Ionisation energy, electron affinity and minimum direct gap of films with (100) faces

For 10 films with (100) faces, the table gives the ionisation energy, electron affinity and minimum direct gap. These are calculated values, obtained with rSCAN in VASP 6.6.1. The atomic positions and cell shapes come from an earlier relaxation with PBEsol.

| crystal | crystal structure | film | ionisation energy (eV) | electron affinity (eV) | minimum direct gap (eV) |
|---|---|---|---|---|---|
| GeO2(100) | rutile | 11.1 Å | 8.908 | 6.22 | 2.7 |
| TiO2(100) | P4_2/mnm | 4.6 Å | 8.455 | 4.82 | 3.6 |
| Al5As2P3(100) | Imm2 | 7.9 Å | 5.940 | 4.33 | 1.6 |
| Al2AsP(100) | Pmn2_1 | 7.9 Å | 5.904 | 4.36 | 1.6 |
| GaInP2(100) | Pmn2_1 | 8.0 Å | 5.598 | 4.01 | 1.7 |
| Al3SbAs2(100) | Imm2 | 8.3 Å | 5.504 | 4.23 | 1.5 |
| Hg3Te2Se(100) | I-4m2 | 4.5 Å | 5.268 | 4.03 | 1.2 |
| Pb5Te2Se3(100) | C2/m | 12.7 Å | 5.008 | 3.86 | 1.2 |
| Si3Ge(100) | Fmm2 | 11.7 Å, H-capped | 4.726 | 3.69 | 1.1 |
| Si5Sn(100) | I-4m2 | 7.9 Å, H-capped | 4.672 | 3.63 | 1.0 |

In most of the table, the electron affinity grows with the ionisation energy, so that a higher ionisation energy tends to come with a larger electron affinity. One exception: Al5As2P3(100) has a higher ionisation energy than Al2AsP(100) (5.940 eV against 5.904 eV), while its electron affinity is smaller (4.33 eV against 4.36 eV).